**Computed change in volume per atom and distance to the site's neighbours for point defects in crystals that contain gallium**

Calculations with PBEsol in VASP gave the change in volume per atom and distance to the site's neighbours of 8 point defects in crystals that contain gallium, which are listed in the table.

| crystal | crystal structure | defect | change in volume (%) | mean distance to neighbours (Å) |
|---|---|---|---|---|
| Ga5Pd | I4/mcm | Ni-doped, cell of 24 atoms | -1.868 | 2.564 |
| AlGaInSb3 | Pmm2 | Se-doped, cell of 24 atoms | -0.874 | 2.592 |
| AlGaInP3 | P3m1 | Cd-doped, cell of 24 atoms | -0.594 | 2.498 |
| GaSb | I-4m2 | Se-doped, +3% biaxial strain in the (001) plane, cell of 32 atoms | -0.268 | 2.639 |
| GaCuSe2 | I-42d | Mo-doped, cell of 32 atoms | 0.285 | 2.423 |
| AlGa4InSb6 | P3m1 | Si-doped, cell of 36 atoms | 0.347 | 2.651 |
| AlGaBi2 | P-4m2 | Ge-doped, cell of 32 atoms | 0.479 | 2.780 |
| AlGa2Sb2As | Imm2 | Sn-doped, cell of 30 atoms | 2.136 | 2.778 |

Crystals with a larger change in volume per atom mostly had a larger distance to the site's neighbours as well. An exception appeared between Mo-doped GaCuSe2 and Se-doped AlGaInSb3. The change in volume per atom was 0.285 % for Mo-doped GaCuSe2 and -0.874 % for Se-doped AlGaInSb3, but the distance to the site's neighbours was 2.423 Å and 2.592 Å, so the distance to the site's neighbours of Mo-doped GaCuSe2 was smaller. Ge-doped AlGaBi2 had the largest distance to the site's neighbours, at 2.780 Å, and Mo-doped GaCuSe2 the smallest, at 2.423 Å. The 5 crystals that contain aluminium had a mean distance to the site's neighbours of 2.660 Å. The others had a mean of 2.542 Å.